### Computed transverse speed of sound, formation energy and shear modulus of crystals that contain carbon

For 9 crystals that contain carbon, the transverse speed of sound, formation energy and shear modulus were calculated with PBE using the unnamed plane-wave code, and the results are collected in the table.

| crystal | structure | transverse speed of sound (km/s) | formation energy (eV/atom) | shear modulus (GPa) |
|---|---|---|---|---|
| Fe8CN | Fm-3m | 1.788 | 0.040 | 23.2 |
| ZrHfC2 | P4/mmm | 4.238 | −0.954 | 171.0 |
| AlW3C2 | P6_3/mmc | 2.756 | 0.100 | 100.6 |
| Ag2CS3 | Cmc2_1 | 1.425 | 0.128 | 8.9 |
| WMoC | I-4m2 | 3.712 | −0.078 | 178.7 |
| K4GeCS6 | P-62m | 1.839 | −0.720 | 6.9 |
| Hf2SiC | P4/mmm | 3.040 | −0.381 | 95.8 |
| Sc4CN3 | Pm-3m | 5.687 | −1.457 | 133.1 |
| HgSnCO | R3m | 2.330 | 0.127 | 45.5 |

Across the table, the shear modulus was generally higher for crystals whose transverse speed of sound was higher. Comparing Sc4CN3 with WMoC went against the tendency: the transverse speed of sound of Sc4CN3 was higher (5.687 km/s against 3.712 km/s), yet its shear modulus was lower (133.1 GPa against 178.7 GPa). In this set, the shear modulus was highest for WMoC, with 178.7 GPa, and lowest for K4GeCS6, with 6.9 GPa.